# Computed formation energy, mean nearest-neighbour distance and density of crystals of two elements

This page collects 13 crystals of two elements together with their formation energy, mean nearest-neighbour distance and density, which we calculated with r2SCAN using VASP. The mean atomic mass is not a result of the calculations but follows directly from the chemical formula.

```
crystal  structure  formation energy (eV/atom)  mean atomic mass (u)  mean nearest-neighbour distance (Å)  density (g/cm³)
Si11C         P3m1                        0.18                 26.75                                2.237            2.404
Li3Bi     P6_3/mmc                       -0.54                 57.45                                2.837            4.804
Al3Pt        P-6m2                       -0.41                 69.01                                2.651            7.363
CaI2          Pnnm                       -1.99                 97.96                                3.134            3.883
Ru5Mo3         R32                        0.12                 99.15                                2.505           11.282
WSe3        P6/mmm                        0.15                105.19                                2.463            5.430
AlIr         P2_13                       -0.89                109.60                                2.496           12.985
W4N3        I4/mmm                        0.04                111.05                                2.130           16.526
RhSb3         Im-3                       -0.45                117.05                                2.627            7.710
W2C          P-31m                       -0.01                126.56                                2.103           16.784
CuPt     CsCl type                       -0.13                129.31                                2.593           15.997
La5Pb3    P6_3/mcm                       -0.76                164.52                                3.333            7.680
TiPt8       I4/mmm                       -0.49                178.72                                2.729           19.528
```

- Si11C shows the highest formation energy in this set, 0.18 eV/atom, and CaI2 the lowest, -1.99 eV/atom.
- On the whole, the mean nearest-neighbour distance runs against the formation energy: where the formation energy is higher, the mean nearest-neighbour distance tends to be smaller.
- The tendency does not hold for Al3Pt and AlIr. Although the formation energy of Al3Pt is higher (-0.41 eV/atom against -0.89 eV/atom), its mean nearest-neighbour distance is larger than that of AlIr (2.651 Å against 2.496 Å).